For 13 films with (11-20) faces that contain antimony, the ionisation energy, electron affinity and minimum direct gap were computed with the unnamed plane-wave code using r2SCAN. The values are collected in the table below. The crystal structures had been relaxed beforehand with PBE.

```
crystal             crystal structure    film  ionisation energy (eV)  electron affinity (eV)  minimum direct gap (eV)
KSbO3(11-20)                      R-3   8.2 Å                   6.551                     3.8                     2.70
Al2Ga2InSb5(11-20)                R3m   6.7 Å                   4.947                     4.6                     0.60
Na6BiSb(11-20)                  P-6m2  13.6 Å                   3.619                     3.2                     0.37
Y2Ni2BiSb(11-20)                  R3m   4.5 Å                   3.527                     3.1                     0.44
In2SbP(11-20)                    P3m1  13.3 Å                   4.879                     4.1                     0.73
Ga3InSb4(11-20)                   R3m  11.2 Å                   4.730                     4.0                     0.69
Ga2InSbAs2(11-20)                P3m1  10.7 Å                   5.010                     4.1                     0.96
Al2Ga2SbAs3(11-20)                R3m  10.4 Å                   5.145                     4.2                     1.22
GaIn4Sb5(11-20)                   R3m   4.6 Å                   5.047                     3.8                     1.56
In4SbAs3(11-20)                  P3m1  11.1 Å                   5.044                     4.2                     0.86
AuGe2SbTe5(11-20)                P3m1   8.6 Å                   4.832                     4.4                     0.51
Ga2SbAs(11-20)                    R3m   4.2 Å                   5.265                     3.8                     1.75
GaAlSb2(11-20)                    R3m   8.8 Å                   4.939                     4.0                     1.26
```

Broadly speaking, ionisation energy and minimum direct gap move together: the crystals whose ionisation energy is higher mostly show a larger minimum direct gap. A comparison of In4SbAs3(11-20) with GaAlSb2(11-20) runs the other way. With 5.044 eV against 4.939 eV, the ionisation energy of In4SbAs3(11-20) is higher, while its minimum direct gap, 0.86 eV against 1.26 eV, is smaller. Of the crystals listed, KSbO3(11-20) has the largest minimum direct gap, at 2.70 eV, and Na6BiSb(11-20) the smallest, at 0.37 eV.